For 9 crystals of four elements, we calculate the density, effective electron mass, effective hole mass and minimum direct gap with HSE06, running the calculations in VASP, and collect the results in the table below.

\begin{tabular}{lrrrr}
\hline
crystal & density (g/cm³) & electron mass (mₑ) & hole mass (mₑ) & minimum direct gap (eV) \\
\hline
MgSnBiP (I2\_12\_12\_1) & 5.26 & 0.06 & 0.1 & 0.472 \\
GaAgHg2Te4 (I-42m) & 6.83 & 0.04 & 0.2 & 0.551 \\
Al3Ga2InSb6 (P3m1) & 4.90 & 0.08 & 0.2 & 0.622 \\
MgSnSbP (I2\_12\_12\_1) & 4.20 & 0.12 & 0.2 & 1.082 \\
Ba4BiPO (I4mm) & 5.47 & 0.26 & 0.3 & 1.149 \\
Mg2ZnCdTe4 (Cm) & 4.65 & 0.16 & 0.4 & 2.290 \\
KLiMgTe2 (I-4m2) & 3.48 & 0.22 & 0.7 & 3.188 \\
TiCu2HgS4 (I-42m) & 5.12 & 0.64 & 0.7 & 1.487 \\
Mg2ScCuS4 (I-42m) & 2.69 & 0.89 & 1.6 & 3.460 \\
\hline
\end{tabular}

The density ranges from 2.69 g/cm³ for Mg2ScCuS4 up to 6.83 g/cm³ for GaAgHg2Te4. Where the minimum direct gap is larger, the density tends to be lower. Compare Ba4BiPO with Al3Ga2InSb6. The minimum direct gap is larger for Ba4BiPO, 1.149 eV against 0.622 eV, and still the density of Ba4BiPO is higher: 5.47 g/cm³ against 4.90 g/cm³.